### Data on crystals that contain nitrogen: band gaps

Calculated with PW91 in FLEUR MaX-R8.1, the band gaps of 7 crystals that contain nitrogen are set out below. The structures used had previously been relaxed with rev-vdW-DF2. The mean atomic mass is not a calculated result but follows from the formula.

| crystal | structure | band gap (eV) | mean atomic mass (u) |
|---|---|---|---|
| CuBiNF | P3m1 | 0.49 | 76.4 |
| GaN | P6_3/mmc | 1.36 | 41.9 |
| B2SbN | P-6m2 | 0.00 | 39.3 |
| B2PN | P-6m2 | 0.00 | 16.7 |
| BN | P6_3/mmc | 3.52 | 12.4 |
| BN | Fmm2 | 3.46 | 12.4 |
| BN | P-6m2 | 4.33 | 12.4 |

Where the mean atomic mass is higher, the band gap is generally smaller. The tendency does not hold for GaN and B2PN. Here the crystal with the higher mean atomic mass, GaN (41.9 u against 16.7 u), has the larger band gap (1.36 eV against 0.00 eV).